Below are the minimum direct gap and effective hole mass of 13 single layers. None of these numbers comes from experiment. They were all calculated in GPAW 26.7.0 at the r2SCAN level.

<table>
<tr><th>crystal</th><th>minimum direct gap (eV)</th><th>hole mass (mₑ)</th></tr>
<tr><td>CaH2O2</td><td>4.50</td><td>1.37</td></tr>
<tr><td>PbBr2</td><td>3.59</td><td>2.16</td></tr>
<tr><td>InI</td><td>2.59</td><td>0.34</td></tr>
<tr><td>Al2TeSe</td><td>2.52</td><td>0.25</td></tr>
<tr><td>CdSnS2</td><td>2.41</td><td>0.61</td></tr>
<tr><td>InI3</td><td>2.32</td><td>0.66</td></tr>
<tr><td>In4TeSe2S</td><td>1.76</td><td>0.27</td></tr>
<tr><td>ScGeBiS4</td><td>1.58</td><td>0.55</td></tr>
<tr><td>W2TeSe3</td><td>1.51</td><td>0.44</td></tr>
<tr><td>ScGeBiSe4</td><td>1.39</td><td>0.44</td></tr>
<tr><td>BaIn2Te4</td><td>1.10</td><td>0.35</td></tr>
<tr><td>ScGeBiTe4</td><td>1.05</td><td>0.42</td></tr>
<tr><td>ZrBr2</td><td>0.78</td><td>1.05</td></tr>
</table>

Now compare minimum direct gap and effective hole mass. In this table there is no clear relation between them. Start with the extremes. PbBr2 has the largest effective hole mass in the table, at 2.16 mₑ. Al2TeSe has the smallest, at 0.25 mₑ. Now group the crystals. Take the 5 that contain tellurium. Their effective hole mass averages 0.35 mₑ. For the rest, the average is 0.90 mₑ.